Each row is one of 7 point defects in crystals that contain sulfur, and the columns give its distance to the site's neighbours and change in volume per atom as calculated with rev-vdW-DF2 using VASP.

\begin{tabular}{lrrrr}
\hline
crystal & crystal structure & defect & mean distance to neighbours (Å) & change in volume (\%) \\
\hline
Mo4Te5S3 & Cm & I-doped, cell of 24 atoms & 2.7955 & 2.44 \\
W3MoTe6S2 & Pm & 8.33\% Cl & 2.6972 & -0.97 \\
TaWS4 & P-6m2 & La-doped, cell of 24 atoms & 2.6900 & 5.77 \\
PtSnS4 & P3m1 & Ga-doped, cell of 24 atoms & 2.4920 & -1.90 \\
Ga8Se5S3 & P3m1 & 12.5\% Si & 2.4385 & -1.36 \\
Zn3In2S6 & P3m1 & Al-doped, cell of 33 atoms & 2.2979 & 0.88 \\
FePS3 & C2/m & 5.56\% Cl & 2.1133 & 2.61 \\
\hline
\end{tabular}

The largest change in volume per atom in the table belongs to La-doped TaWS4 (5.77 %), the smallest to Ga-doped PtSnS4 (-1.90 %). In this table, change in volume per atom and distance to the site's neighbours show no clear relation.